## Crystals that contain potassium: calculated minimum direct gap, formation energy, density and maximum zone-centre phonon frequency without LO shift

For 19 crystals that contain potassium, the following table gives the minimum direct gap, formation energy, density and maximum zone-centre phonon frequency without LO shift. These values come from calculations with PBEsol, carried out in VASP 6.6.1.

```
crystal	structure	minimum direct gap (eV)	formation energy (eV/atom)	density (g/cm³)	max. phonon at Γ, no LO shift (cm⁻¹)
K4CdP2	R-3m	0.964	-0.33	2.23	344
KNa2As	Heusler	0.530	-0.36	2.70	166
K3BaSe2Cl	P4/mmm	1.059	-1.51	2.80	159
KAgCl2	Cm	1.973	-1.09	2.84	216
K5AgTe3	P-62m	1.178	-0.76	2.97	146
K3Mo2ClO7	P6_3/mmc	3.317	-2.10	3.21	968
CsKSe	half-Heusler	2.312	-1.06	3.23	101
KNa2TlF6	Fm-3m	3.737	-2.20	3.47	501
KScO2	I4_1/amd	2.582	-2.51	3.50	530
KBaF3	cubic perovskite	4.395	-2.92	3.90	480
KScTi2O6	I-42m	2.030	-2.99	4.20	792
KLaZnH6	P3m1	1.521	-0.30	4.26	1310
K2HgF4	I4/mmm	3.337	-2.16	4.31	389
KTlBr2	P-3m1	3.059	-1.35	4.73	125
KCuTe	P4/nmm	0.707	-0.50	4.85	150
K2GePbO4	C2	2.982	-1.62	4.99	694
KLaTi2O6	Amm2	2.045	-3.19	5.21	740
K2HgSnTe4	I-42m	0.599	-0.55	5.69	182
KLaHf2O6	Amm2	3.711	-3.40	7.68	781
```

The minimum direct gap ranges from 0.530 eV for KNa2As up to 4.395 eV for KBaF3, so these two crystals mark the smallest and the largest minimum direct gap in the table. If we order the crystals by minimum direct gap, we see that those with a larger minimum direct gap mostly have a lower formation energy, though not in every case.

K3Mo2ClO7 and KScTi2O6 run against this tendency. K3Mo2ClO7 has the larger minimum direct gap (3.317 eV against 2.030 eV), while its formation energy of −2.10 eV/atom is higher than the −2.99 eV/atom of KScTi2O6. Among the crystals in the table, 3 contain fluorine. Their mean minimum direct gap is 3.823 eV, whereas the mean for the others is 1.911 eV.